For 6 crystals that contain aluminium, I ran PBE calculations in GPAW 26.7.0 and collected the net spin moment per atom and mean nearest-neighbour distance in the table below.

```
crystal	structure	net moment per atom (μB)	mean nearest-neighbour distance (Å)
AlFeAs2O6	R3m	0.50	1.8616
Al3Cu4PtRu4	Cm	0.06	2.4314
Al3Co2Ir	P4/mmm	0.02	2.5096
AlCoAg	P3m1	0.38	2.5554
MnAlNiAg	P4mm	0.77	2.5700
MnZnAl9Mo	P-6m2	0.11	2.6398
```

Sorting by mean nearest-neighbour distance does not put the net spin moment per atom in any recognizable order. AlCoAg and MnAlNiAg have nearly the same mean nearest-neighbour distance (2.5554 Å and 2.5700 Å), but clearly different net spin moments per atom: 0.38 μB and 0.77 μB. The extremes of the mean nearest-neighbour distance are MnZnAl9Mo at 2.6398 Å and AlFeAs2O6 at 1.8616 Å.